For 18 crystals of two elements, density and mean nearest-neighbour distance were computed at the PBE+D4 level using CP2K and are summarized in the table.

| crystal | structure | density (g/cm³) | mean nearest-neighbour distance (Å) |
|---|---|---|---|
| Li2Zn | R3m | 2.72 | 2.804 |
| CdTe | P6_3/mmc | 5.88 | 2.840 |
| ZnAu | CsCl type | 14.02 | 2.723 |
| CdTe | rock salt | 7.17 | 3.029 |
| BaCl2 | P-62m | 3.86 | 3.171 |
| KF | rock salt | 2.46 | 2.698 |
| HgO | Imm2 | 10.15 | 2.197 |
| ZnHg3 | I4/mmm | 12.60 | 3.127 |
| CdS5 | Pmn2_1 | 2.74 | 2.153 |
| AgF | rock salt | 6.91 | 2.480 |
| InSe | R3m | 5.48 | 2.667 |
| CdAu | CsCl type | 13.79 | 2.892 |
| LaH2 | fluorite | 5.39 | 2.415 |
| CaGa5 | F-43m | 5.45 | 2.914 |
| Se2S | C2 | 4.47 | 2.292 |
| Al2Cu | I4/mcm | 4.53 | 2.503 |
| InP | zinc blende | 4.70 | 2.558 |
| Ga2Au | antifluorite | 9.84 | 2.642 |

No correlation between mean nearest-neighbour distance and density can be identified from these values. Mean nearest-neighbour distance is almost the same for ZnAu and KF (2.723 Å, 2.698 Å), whereas their density values are 14.02 g/cm³ and 2.46 g/cm³. The largest mean nearest-neighbour distance is found for BaCl2, the smallest mean nearest-neighbour distance for CdS5.